Results for crystals of three elements: Young's modulus and Poisson's ratio

For 11 crystals of three elements, the table gives the Young's modulus and Poisson's ratio as we calculate them with PET-MAD-S 1.6+D3(BJ), using UPET.

```
crystal           Young's modulus (GPa)  Poisson's ratio
AlIn7S8 (Cm)                       44.9             0.28
HfSi3O8 (P2/m)                    445.5             0.23
GaAgSe2 (I-42d)                    43.9             0.37
B7Sb4P3 (R3m)                     248.9             0.19
YSc2F9 (P-3m1)                     97.1             0.32
YSc4N5 (I4/m)                     368.3             0.17
Li6SbAs (P4/nmm)                   75.9             0.17
Hg2SeS (P-4m2)                     34.3             0.39
GeSnO4 (P-42_1m)                  294.4             0.28
Hf3Si3N8 (R3)                     217.1             0.27
AgBiF4 (R-3m)                      69.2             0.34
```

Crystals with a higher Young's modulus mostly have a lower Poisson's ratio. GeSnO4 and Li6SbAs go against this tendency: GeSnO4 has the higher Young's modulus (294.4 GPa against 75.9 GPa), yet its Poisson's ratio is higher, 0.28 against 0.17.